This table holds calculated values for 6 point defects in crystals that contain thallium. It gives their maximum gap near the Fermi level, substitution energy and change in volume per atom. PBEsol in Quantum ESPRESSO 7.5 was used.

```
crystal   crystal structure                                                              defect  max. gap near the Fermi level (eV)  substitution energy (eV)  change in volume (%)
TlAgGeF6              F-43m                                           B-doped, cell of 36 atoms                                 3.3                     3.264                -5.665
VTl3S4                I-43m                                           I-doped, cell of 32 atoms                                 1.6                     0.685                 2.598
TlCl                   Cmcm                                          Br-doped, cell of 24 atoms                                 2.1                     0.170                 1.006
TlPF6                  R-3m  Cd-doped, −1% biaxial strain in the (0001) plane, cell of 32 atoms                                 2.6                     2.188                -1.138
NaTlO2                 R-3m                                          Cd-doped, cell of 28 atoms                                 0.7                     0.650                -0.716
Tl3AsS3                 R3m                                          Se-doped, cell of 28 atoms                                 0.4                     1.324                -0.706
```

The change in volume per atom ranges from -5.665 % for B-doped TlAgGeF6 to 2.598 % for I-doped VTl3S4. The substitution energy and the change in volume per atom tend to move in opposite directions. A higher substitution energy mostly goes with a smaller change in volume per atom. The tendency does not hold for I-doped VTl3S4 and Br-doped TlCl. The substitution energy of I-doped VTl3S4 is higher (0.685 eV, against 0.170 eV for Br-doped TlCl). Its change in volume per atom is larger (2.598 %, against 1.006 %).